### Calculated lattice parameter a and band gap of crystals of space group P2_1/c that contain oxygen

The table lists lattice parameter a and band gap for 8 crystals of space group P2_1/c that contain oxygen, calculated with PBEsol in CP2K.

```json
[
  {"crystal": "WO3", "a (Å)": 5.33, "band gap (eV)": 1.4},
  {"crystal": "TaMoO4", "a (Å)": 5.61, "band gap (eV)": 0.0},
  {"crystal": "ZrGeO4", "a (Å)": 5.56, "band gap (eV)": 2.3},
  {"crystal": "SrBiO3", "a (Å)": 6.00, "band gap (eV)": 0.3},
  {"crystal": "HfGeO4", "a (Å)": 5.53, "band gap (eV)": 2.3},
  {"crystal": "TiGeO4", "a (Å)": 5.42, "band gap (eV)": 1.4},
  {"crystal": "BaBiO3", "a (Å)": 6.25, "band gap (eV)": 0.0},
  {"crystal": "Sr2HfNbO6", "a (Å)": 5.73, "band gap (eV)": 0.0}
]
```

The lattice parameter a is largest for BaBiO3, at 6.25 Å, and smallest for WO3, at 5.33 Å. By and large, the crystals with the larger lattice parameter a are those with the smaller band gap. ZrGeO4 and WO3 break the pattern. The lattice parameter a of ZrGeO4 is larger (5.56 Å against 5.33 Å), but its band gap is larger (2.3 eV against 1.4 eV). A further exception is SrBiO3 against TaMoO4: its lattice parameter a is larger (6.00 Å against 5.61 Å), but its band gap is larger (0.3 eV against 0.0 eV).

PBEsol usually gives band gaps smaller than those measured.